The basal-plane Drude plasma energy and density of states near the Fermi level of crystals of space group P-3m1

The table below lists the basal-plane Drude plasma energy and density of states near the Fermi level of 7 crystals of space group P-3m1, all calculated with PBEsol in VASP 6.6.1.

```
crystal   basal-plane Drude plasma energy (eV)  DOS within 0.2 eV of the Fermi level (states/eV per atom)
InAg2Au                                    8.3                                                      0.297
Al3Cu2                                     6.4                                                      0.250
In3Pt2                                     5.7                                                      0.226
LiTiO2                                     5.4                                                      0.340
Ti2TaC3                                    5.1                                                      0.257
HfV2C3                                     3.9                                                      0.385
Ti3MoGe2                                   2.9                                                      0.737
```

Of all the crystals in the table, Ti3MoGe2 has the highest density of states near the Fermi level at 0.737 states/eV per atom, while In3Pt2 has the lowest density of states near the Fermi level at 0.226 states/eV per atom. The basal-plane Drude plasma energy and the density of states near the Fermi level mostly pull in opposite directions here: a higher basal-plane Drude plasma energy usually comes with a lower density of states near the Fermi level. Not every crystal fits, though. InAg2Au has a higher basal-plane Drude plasma energy than In3Pt2 (8.3 eV against 5.7 eV), yet a higher density of states near the Fermi level (0.297 states/eV per atom against 0.226 states/eV per atom). On average, the density of states near the Fermi level is 0.445 states/eV per atom for the 3 crystals that contain titanium and 0.289 states/eV per atom for the rest.